### Calculated density of states near the Fermi level and density of crystals of three elements

The following table gives calculated values for 16 crystals of three elements: the density of states near the Fermi level and density, obtained with vdW-DF-cx in VASP.

```
crystal	structure	DOS within 0.2 eV of the Fermi level (states/eV per atom)	density (g/cm³)
Al2PN	P-3m1	0.298	3.5
Ti3Al2Mo	P-3m1	0.456	5.2
Zn2SeS	R-3m	0.225	5.8
NbWS4	P-6m2	0.421	6.1
In2PN	P-3m1	0.388	6.8
Zn2PbP2	P-4m2	0.447	6.8
CdPbS2	P4/mmm	0.150	6.9
Cd2PbP2	P-4m2	0.463	7.2
Lu2MgAl	Heusler	0.550	7.4
AlWO4	Cmmm	0.202	7.6
TaMoSe4	P-6m2	0.427	7.9
Lu2MgIn	Heusler	0.680	8.5
TaAl2Ru3	P4/mmm	0.354	10.5
TaNbN2	Imm2	0.072	11.7
TaRh6W	P4/mmm	0.571	14.4
AlGaIr2	P4/mmm	0.408	14.6
```

No crystal in the table has a density above that of AlGaIr2, which is 14.6 g/cm³, and none has one below that of Al2PN, which is 3.5 g/cm³. Comparing the density with the density of states near the Fermi level, no clear pattern appears in these data. Zn2PbP2 and CdPbS2 almost share a density (6.8 g/cm³, 6.9 g/cm³), while their density of states near the Fermi level values, 0.447 states/eV per atom and 0.150 states/eV per atom, lie clearly apart. The 4 crystals that contain tantalum have a mean density of 11.1 g/cm³. For the others, the mean is 7.2 g/cm³.